Each row is one of 11 crystals that contain bismuth. The columns hold the elastic constant C12, elastic constant C13, density and longitudinal speed of sound. We calculated them in VASP with r2SCAN.

```
crystal   structure  C12 (GPa)  C13 (GPa)  density (g/cm³)  longitudinal speed of sound (km/s)
SrMg2Bi2      P-3m1       22.1       19.0            5.707                               3.529
Bi2TeO2      I4/mmm       68.2       46.5            9.411                               3.666
KHf2BiO6     P4/mmm       83.6      105.0            8.530                               5.982
GaBiSO6        P312      155.5      100.3            6.641                               6.427
AlBiO3          R3c      115.8       42.0            8.553                               5.346
Mg3Bi2        P-3m1       35.5       20.0            5.873                               3.305
In2BiP        P-4m2       24.5       37.5            6.161                               3.543
InBiTe2        R-3m       15.6       22.6            7.127                               2.978
Li6BiAs      P4/mmm      -11.9       26.1            4.071                               4.229
Bi2SeO2      I4/mmm       76.0       45.5            9.412                               3.605
RbMgBi       P4/nmm        7.0       11.4            4.911                               2.752
```

Crystals with a higher longitudinal speed of sound tend to have a higher elastic constant C13 as well. Compare SrMg2Bi2 with InBiTe2. The longitudinal speed of sound is 3.529 km/s for SrMg2Bi2 and 2.978 km/s for InBiTe2. By the tendency, you would expect the opposite of what we find: the elastic constant C13 of SrMg2Bi2 is lower, 19.0 GPa against 22.6 GPa. Also look at AlBiO3 and Bi2TeO2. With 5.346 km/s, AlBiO3 has a higher longitudinal speed of sound than Bi2TeO2, which has 3.666 km/s. The elastic constant C13 does not follow. It is 42.0 GPa for AlBiO3 and 46.5 GPa for Bi2TeO2. So the elastic constant C13 of AlBiO3 is lower. The elastic constant C13 spans a range from 11.4 GPa for RbMgBi to 105.0 GPa for KHf2BiO6. The mean elastic constant C13 is 67.9 GPa for the 5 crystals that contain oxygen. It is 22.8 GPa for all the others.